### Values of band gaps calculated for crystals that contain bromine

Calculations with LDA, carried out in GPAW 26.7.0, provided the band gaps of the 10 crystals that contain bromine given in the table. The structures used here were obtained from a previous relaxation with PBE+D3(BJ). The mean atomic mass depends only on the chemical formula and is therefore not a result of the calculations.

| crystal | structure | band gap (eV) | mean atomic mass (u) |
|---|---|---|---|
| MoSbBr | P-6m2 | 0.000 | 99 |
| ZrTiBr2 | P3m1 | 0.000 | 75 |
| WAsBr | P-6m2 | 0.000 | 113 |
| RuSbBr6 | P-31m | 0.000 | 88 |
| InAuBr4 | C2/m | 0.304 | 105 |
| CdGeBr6 | R3 | 1.105 | 83 |
| SeBr4 | P2_12_12_1 | 1.377 | 80 |
| Be2IBr3 | Cm | 4.602 | 64 |
| BeIBr | Ima2 | 4.647 | 72 |
| BeBrCl | Ima2 | 5.510 | 41 |

The band gaps and mean atomic masses in the table are broadly anticorrelated: crystals with a larger band gap mostly show a lower mean atomic mass. Counter to this tendency, the mean atomic mass of InAuBr4 (105 u) is higher than that of ZrTiBr2 (75 u), even though the band gap of InAuBr4 is larger (0.304 eV vs 0.000 eV). The 3 crystals that contain beryllium have a mean band gap of 4.920 eV, whereas the mean for the remaining crystals is 0.398 eV. Calculations with LDA typically underestimate band gaps compared with measurement.